Point defects in crystals that contain chlorine: change in volume per atom and distance to the site's neighbours

Calculated here with PBEsol in VASP: change in volume per atom and distance to the site's neighbours of 11 point defects in crystals that contain chlorine, one row per crystal.

| crystal | crystal structure | defect | change in volume (%) | mean distance to neighbours (Å) |
|---|---|---|---|---|
| Cs4NCl | P-43m | C-doped, cell of 24 atoms | 2.8 | 3.1294 |
| CaCl2 | Pnnm | 25% Sb | 2.4 | 2.8502 |
| Cs6BrCl5 | Cmmm | 20% Se | 1.9 | 3.6791 |
| LaTeCl | P4/nmm | 12.5% Ba | 1.7 | 3.2804 |
| NaCl | Immm | Se-doped, +0.75% biaxial strain in the (110) plane, cell of 32 atoms | 1.6 | 2.9137 |
| Li5AgCl6 | P-3m1 | Se-doped, cell of 48 atoms | 0.9 | 2.6183 |
| LiAgCl2 | R3m | Se-doped, cell of 28 atoms | 0.5 | 2.5178 |
| CsClO3 | P2_1/m | 12.5% Se | 0.4 | 1.6771 |
| Cs4ZnCl6 | Im-3m | S-doped, cell of 33 atoms | 0.3 | 2.2919 |
| Pt2NCl | P-4m2 | S-doped, cell of 32 atoms | -0.6 | 2.3431 |
| Cu4I3Cl | P-42m | 16.7% S, −1% biaxial strain in the (001) plane | -3.9 | 2.1845 |

At the top of the range sits Cs6BrCl5 with 20% Se, with a distance to the site's neighbours of 3.6791 Å. CsClO3 with 12.5% Se is at the bottom with 1.6771 Å. Set side by side, change in volume per atom and distance to the site's neighbours mostly move in the same direction, a larger change in volume per atom going with a larger distance to the site's neighbours. An exception is C-doped Cs4NCl against Cs6BrCl5 with 20% Se. Its change in volume per atom is larger (2.8 % against 1.9 %), yet its distance to the site's neighbours is smaller (3.1294 Å against 3.6791 Å).